The table lists elastic constant C33, formation energy and elastic constant C13 for 10 crystals that contain silver. All values were calculated with SevenNet-0 in SevenNet 0.13.0.

| crystal | C33 (GPa) | formation energy (eV/atom) | C13 (GPa) |
|---|---|---|---|
| ScAgGe2O6 (R-3) | 68.6 | -1.8171 | 23 |
| Rb3AgO2 (R-3c) | 51.7 | -0.9073 | 15 |
| CaAgAs (P-62m) | 92.2 | -0.7802 | 41 |
| LiAgS (I4/mmm) | 44.2 | -0.6869 | 17 |
| KIn2AgSe2 (P-3m1) | 54.1 | -0.5696 | 32 |
| AgAuPd2Sn2 (P-3m1) | 140.4 | -0.3159 | 83 |
| Ag2HgGeSe4 (I-42m) | 54.9 | -0.2232 | 41 |
| Ni2CuAg3Sn2 (P-4m2) | 117.8 | 0.0129 | 94 |
| Co2CuAg (R3m) | 162.8 | 0.1772 | 51 |
| CoAg2 (CdI2 type) | 120.3 | 0.3183 | 61 |

On the whole, elastic constant C33 follows elastic constant C13: where the elastic constant C13 is higher, the elastic constant C33 tends to be higher. The trend does not hold for Ni2CuAg3Sn2 and Co2CuAg. Although the elastic constant C13 of Ni2CuAg3Sn2 is higher (94 GPa versus 51 GPa), its elastic constant C33 is lower (117.8 GPa versus 162.8 GPa). Elastic constant C33 ranges from 44.2 GPa for LiAgS up to 162.8 GPa for Co2CuAg.